For 16 crystals of space group R-3m I computed mean nearest-neighbour distance, elastic constant C33 and Young's modulus at the rev-vdW-DF2 level in VASP. The table gives the values. The mean atomic mass is given by the formula and was not part of the calculations.

<table>
<tr><th>crystal</th><th>mean nearest-neighbour distance (Å)</th><th>C33 (GPa)</th><th>mean atomic mass (u)</th><th>Young's modulus (GPa)</th></tr>
<tr><td>C</td><td>1.4235</td><td>40.52</td><td>12.01</td><td>281.61</td></tr>
<tr><td>NiCl2</td><td>2.3844</td><td>32.96</td><td>43.20</td><td>42.70</td></tr>
<tr><td>CoCl2</td><td>2.4147</td><td>32.73</td><td>43.28</td><td>29.47</td></tr>
<tr><td>AlSiSe</td><td>2.4205</td><td>45.44</td><td>44.68</td><td>57.29</td></tr>
<tr><td>As3P</td><td>2.4252</td><td>43.04</td><td>63.93</td><td>82.86</td></tr>
<tr><td>MgGa2Se4</td><td>2.4349</td><td>44.06</td><td>68.52</td><td>46.64</td></tr>
<tr><td>AlSiTe</td><td>2.5105</td><td>42.04</td><td>60.89</td><td>53.92</td></tr>
<tr><td>NiBr2</td><td>2.5331</td><td>28.27</td><td>72.83</td><td>37.18</td></tr>
<tr><td>As</td><td>2.5583</td><td>43.49</td><td>74.92</td><td>82.95</td></tr>
<tr><td>SnS2</td><td>2.5935</td><td>28.51</td><td>60.94</td><td>51.03</td></tr>
<tr><td>As4Se3</td><td>2.6493</td><td>45.15</td><td>76.66</td><td>72.66</td></tr>
<tr><td>P2Te2Se</td><td>2.7244</td><td>43.36</td><td>79.22</td><td>66.10</td></tr>
<tr><td>Sb4Se3</td><td>2.8864</td><td>44.92</td><td>103.42</td><td>58.61</td></tr>
<tr><td>La2GeCl2</td><td>2.9678</td><td>25.15</td><td>84.27</td><td>39.13</td></tr>
<tr><td>La2GeBr2</td><td>3.0701</td><td>27.29</td><td>102.05</td><td>35.73</td></tr>
<tr><td>SnPbI4</td><td>3.2263</td><td>19.50</td><td>138.92</td><td>17.90</td></tr>
</table>

I find the highest elastic constant C33 for AlSiSe (45.44 GPa) and the lowest for SnPbI4 (19.50 GPa). As a rule, the elastic constant C33 is higher where the Young's modulus is higher, though not in every case.

C and AlSiSe are an exception. C has the higher Young's modulus (281.61 GPa against 57.29 GPa). Yet its elastic constant C33 is lower, at 40.52 GPa against 45.44 GPa. Averaged over the 5 crystals that contain selenium, the elastic constant C33 is 44.59 GPa, against 33.05 GPa for the remaining ones.